This table gives density of states near the Fermi level and Fermi velocity for 11 crystals that contain rhodium. They were computed in Elk 10.4.9 at the PBE level. Geometries were taken from a prior relaxation with PBEsol. The mean atomic mass is taken from the formula rather than from the calculations.

<table>
<tr><th>crystal</th><th>structure</th><th>DOS within 0.2 eV of the Fermi level (states/eV per atom)</th><th>mean Fermi velocity (×10⁵ m/s)</th><th>mean atomic mass (u)</th></tr>
<tr><td>Ta2CuRh</td><td>I4/mmm</td><td>0.809</td><td>4.548</td><td>132</td></tr>
<tr><td>Hf2VRh</td><td>P4/mmm</td><td>1.038</td><td>3.232</td><td>128</td></tr>
<tr><td>Li2AlRh</td><td>F-43m</td><td>0.328</td><td>7.889</td><td>36</td></tr>
<tr><td>RhTe2</td><td>CdI2 type</td><td>0.530</td><td>6.495</td><td>119</td></tr>
<tr><td>VRh3</td><td>Cu3Au type</td><td>0.597</td><td>4.822</td><td>90</td></tr>
<tr><td>Al3Rh</td><td>Cu3Au type</td><td>0.315</td><td>6.092</td><td>46</td></tr>
<tr><td>Li2GaRh</td><td>F-43m</td><td>0.326</td><td>7.856</td><td>47</td></tr>
<tr><td>NbRh3</td><td>Cu3Au type</td><td>0.554</td><td>5.355</td><td>100</td></tr>
<tr><td>AgRh3</td><td>P4/mmm</td><td>1.011</td><td>4.002</td><td>104</td></tr>
<tr><td>HfRh3</td><td>Cu3Au type</td><td>0.853</td><td>4.412</td><td>122</td></tr>
<tr><td>Rh2P</td><td>antifluorite</td><td>0.305</td><td>8.919</td><td>79</td></tr>
</table>

Crystals with a higher Fermi velocity mostly have a lower density of states near the Fermi level. The tendency does not hold for Li2AlRh and Al3Rh. Although the Fermi velocity of Li2AlRh, 7.889 ×10⁵ m/s, is higher than that of Al3Rh, 6.092 ×10⁵ m/s, its density of states near the Fermi level of 0.328 states/eV per atom is higher than the 0.315 states/eV per atom of Al3Rh. At 8.919 ×10⁵ m/s, the Fermi velocity of Rh2P is the highest in the table. The lowest is that of Hf2VRh, at 3.232 ×10⁵ m/s.